Density, mean nearest-neighbour distance and band gap of crystals that contain nitrogen, calculated values

Here are the density, mean nearest-neighbour distance and band gap of 11 crystals that contain nitrogen. None of these values is taken from experiment: each comes from my own revPBE calculation in Quantum ESPRESSO 7.5.

| crystal | structure | density (g/cm³) | mean nearest-neighbour distance (Å) | band gap (eV) |
|---|---|---|---|---|
| InN | rock salt | 8.125 | 2.361 | 0.0 |
| Hf2TiC2N | P3m1 | 10.458 | 2.247 | 0.0 |
| NbWCN | P3m1 | 11.528 | 2.217 | 0.0 |
| NbMoCN | P3m1 | 8.206 | 2.212 | 0.0 |
| Ga2AsN | P3m1 | 5.361 | 2.129 | 0.0 |
| VN | rock salt | 6.115 | 2.066 | 0.0 |
| YAl2GaN4 | P-42m | 4.335 | 1.994 | 1.8 |
| B2AsN | P-4m2 | 4.716 | 1.792 | 0.0 |
| B4AsN3 | P-43m | 4.210 | 1.703 | 0.6 |
| WN2 | P6_3/mmc | 12.023 | 1.642 | 1.2 |
| MoN2 | P6_3/mmc | 7.133 | 1.624 | 1.1 |

The mean nearest-neighbour distance ranges from 1.624 Å for MoN2 up to 2.361 Å for InN. Crystals with a larger band gap mostly have a smaller mean nearest-neighbour distance. The tendency does not hold for YAl2GaN4 and B4AsN3: although the band gap of YAl2GaN4 (1.8 eV) is larger than that of B4AsN3 (0.6 eV), the mean nearest-neighbour distance of YAl2GaN4 (1.994 Å) is larger than that of B4AsN3 (1.703 Å).